# Maximum gap near the Fermi level and defect formation energy of helium interstitials

Listed below are 9 helium interstitials together with their maximum gap near the Fermi level and defect formation energy. These values were obtained from calculations with PBEsol performed in GPAW.

| crystal | crystal structure | defect | max. gap near the Fermi level (eV) | defect formation energy (eV) |
|---|---|---|---|---|
| Si15Ge | Amm2 | He interstitial, cell of 33 atoms | 0.5 | 0.99 |
| ZrMnO3 | R3c | He interstitial, cell of 41 atoms | 1.5 | 1.06 |
| MgZnO2 | P3m1 | He interstitial, cell of 37 atoms | 1.8 | 1.04 |
| Al2Se3 | Cc | He interstitial, cell of 31 atoms | 1.8 | 0.58 |
| MgTe | Imm2 | He interstitial, +0.5% biaxial strain in the (110) plane, cell of 33 atoms | 2.3 | 0.30 |
| MgZnS2 | P-4m2 | He interstitial, +1.5% biaxial strain in the (001) plane, cell of 33 atoms | 2.5 | 0.63 |
| CaH2 | Pnma | He interstitial, cell of 25 atoms | 2.7 | 1.41 |
| Si3GeO8 | Cmmm | He interstitial, cell of 25 atoms | 3.7 | 2.89 |
| ZrO2 | Pnma | He interstitial, cell of 25 atoms | 4.2 | 0.02 |

The values in the table gave no indication that the defect formation energy depended on the maximum gap near the Fermi level in a systematic way. The highest defect formation energy in the table was found for the He interstitial in Si3GeO8 (2.89 eV), the lowest for the He interstitial in ZrO2 (0.02 eV).

The defect energies were calculated for neutral defects, with atoms exchanged against the pure elements.